This table covers 6 films that contain silicon. Its columns hold the ionisation energy, electron affinity and minimum direct gap, which we obtain from PBEsol+D3(BJ) calculations in SIESTA. PBEsol supplies the relaxed structures on which these calculations rest.

| crystal | crystal structure | film | ionisation energy (eV) | electron affinity (eV) | minimum direct gap (eV) |
|---|---|---|---|---|---|
| Si2N2O(010) | Cmc2_1 | 5.5 Å | 6.38 | 3.7 | 2.8 |
| SiGeO4(110) | I4_1md | 6.5 Å | 8.37 | 5.5 | 2.9 |
| Sr2Si(110) | Pnma | 4.3 Å | 1.19 | 0.8 | 0.5 |
| SiO2(110) | C222_1 | 13.1 Å | 6.88 | 4.8 | 2.0 |
| ZnSiCS(11-20) | R3m | 8.2 Å | 4.72 | 4.0 | 0.9 |
| Si3N4(0001) | P6_3/m | 5.8 Å | 6.11 | 3.8 | 2.3 |

The ionisation energy and the minimum direct gap mostly go up together in this table. Compare SiO2(110) and Si2N2O(010). The ionisation energy of SiO2(110) is higher, 6.88 eV against 6.38 eV, but its minimum direct gap is smaller: 2.0 eV against 2.8 eV. The minimum direct gap ranges from 0.5 eV for Sr2Si(110) to 2.9 eV for SiGeO4(110). If we take the 3 crystals that contain oxygen, their minimum direct gap averages 2.6 eV. The rest average 1.2 eV.